**A table of mean nearest-neighbour distance and band gap for crystals of space group P-3m1 that contain bromine**

Here we have 11 crystals of space group P-3m1 that contain bromine, and for each one the mean nearest-neighbour distance and band gap were calculated with r2SCAN, using VASP.

| crystal | mean nearest-neighbour distance (Å) | band gap (eV) |
|---|---|---|
| KNaBr2 | 3.085 | 4.9 |
| CsKBr2 | 3.419 | 4.9 |
| CsRbBr2 | 3.526 | 4.8 |
| Cs2MgCdBr6 | 2.932 | 3.9 |
| KTlBr2 | 3.315 | 3.7 |
| KInBr2 | 3.309 | 3.1 |
| KAgBr2 | 3.013 | 2.8 |
| Li6Br3N | 2.341 | 2.6 |
| Cs3P2Br9 | 2.784 | 1.9 |
| Cs2V2I3Br3 | 2.991 | 1.5 |
| Sc3C2Br | 2.386 | 0.9 |

Of all the crystals here, the mean nearest-neighbour distance is largest for CsRbBr2 (3.526 Å) and smallest for Li6Br3N (2.341 Å). There is a tendency here: where the band gap is larger, the mean nearest-neighbour distance is usually larger too. An exception is KNaBr2: its band gap is larger than that of KTlBr2 (4.9 eV against 3.7 eV), yet its mean nearest-neighbour distance is smaller (3.085 Å against 3.315 Å).